Below are calculated values for 16 crystals that contain palladium. The table gives the Poisson's ratio, volume per atom and Debye temperature, computed with PET-OMat-S in UPET 0.3.1.

```
crystal          structure  Poisson's ratio  volume per atom (Å³)  elastic Debye temperature (K)
Ni3PdSi4            P2_1/m           0.3382                 12.86                            427
PdPtSi                  Pm           0.3801                 14.69                            271
Pd2Sb2PCl             P2_1           0.3787                 21.06                            206
CoNiPd2Pt2            P4mm           0.3179                 14.01                            318
Zn2Al2Pd5Pt7         I-42m           0.3679                 15.01                            258
MnFePd6              Fm-3m           0.3248                 14.87                            327
VPd3Pt2Si3              Pm           0.3759                 14.65                            288
Mn2Fe3Pd7             Fmmm           0.3268                 14.55                            318
NiPdIr2Ge4              Pm           0.3213                 15.60                            307
PdIrSi2               Pmm2           0.3388                 14.09                            349
NiPdSi2               P2_1           0.4328                 13.02                            254
ZrPdSi2             Pmn2_1           0.3358                 15.89                            375
InNiAgPd              P3m1           0.3834                 16.71                            216
TiPdSi        half-Heusler           0.3237                 16.89                            415
MgFePd                Imma           0.3098                 15.91                            346
Co5Pd3                C2/m           0.2966                 12.74                            399
```

- The highest Poisson's ratio belongs to NiPdSi2, at 0.4328. The lowest belongs to Co5Pd3, at 0.2966.
- Crystals with a higher Poisson's ratio mostly have a lower Debye temperature.
- Ni3PdSi4 and CoNiPd2Pt2 break the tendency. With 0.3382, Ni3PdSi4 has a higher Poisson's ratio than CoNiPd2Pt2, which has 0.3179. Yet the Debye temperature of Ni3PdSi4, 427 K, is higher than that of CoNiPd2Pt2, 318 K.
- Of the crystals in the table, 3 contain iron. They average 0.3205 in Poisson's ratio. The remaining crystals average 0.3532.
- A similar Poisson's ratio does not mean a similar Debye temperature. NiPdIr2Ge4 has 0.3213 and TiPdSi has 0.3237, but their Debye temperatures are 307 K and 415 K.

The calculations give no answer on whether all these crystals can be made. Some of them are only hypothetical.